The table brings together 19 films with (010) faces and their minimum direct gap and electron affinity, every figure the result of a calculation with PBE, run in the unnamed code.

| crystal | crystal structure | film | minimum direct gap (eV) | electron affinity (eV) |
|---|---|---|---|---|
| ScAlGaN3(010) | C2/c | 13.9 Å | 1.749 | 2.7 |
| AlGa2P3(010) | Imm2 | 5.8 Å | 0.739 | 5.1 |
| MgGeP2(010) | Pna2_1 | 8.2 Å | 1.550 | 4.1 |
| Al2GaAs2P(010) | Cm | 4.0 Å | 2.017 | 3.7 |
| MgZn2O3(010) | Imm2 | 9.8 Å | 1.768 | 4.4 |
| Ta2O5(010) | Pmmn | 19.7 Å | 2.044 | 4.4 |
| GaInAsP(010) | Cm | 6.2 Å | 1.090 | 4.3 |
| TiO2(010) | Pbca | 9.3 Å | 2.677 | 5.2 |
| In3Sb2As(010) | Imm2 | 6.9 Å | 0.654 | 4.3 |
| YTaO4(010) | P2/c | 11.1 Å | 4.263 | 3.4 |
| Mg3Zn4Cd2O9(010) | – | 15 Å, Cd at the surface | 0.948 | 4.4 |
| ScAl2InO6(010) | P2_1/c | 10.3 Å | 1.732 | 4.3 |
| Al6As5P(010) | Cm | 12.1 Å | 1.570 | 4.3 |
| TaNO(010) | P2_1/c | 5.1 Å | 0.698 | 2.6 |
| Zn4Te2SeS(010) | Cm | 6.3 Å | 1.912 | 3.6 |
| ScTaO4(010) | C2/c | 10.8 Å | 3.725 | 2.9 |
| Ga3InN4(010) | Cm | 6.6 Å | 1.224 | 4.5 |
| Zr3HfO8(010) | Immm | 6.9 Å | 3.831 | 3.5 |
| ZnCd3Se2S2(010) | Cm | 8.4 Å | 1.587 | 4.3 |

No crystal in the table has an electron affinity above that of TiO2(010), which comes to 5.2 eV, and none falls below that of TaNO(010), at 2.6 eV. There is no obvious pattern linking the electron affinity to the minimum direct gap in this set. Among the 3 crystals that contain nitrogen, the mean electron affinity comes to 3.3 eV, whereas the other crystals average 4.1 eV.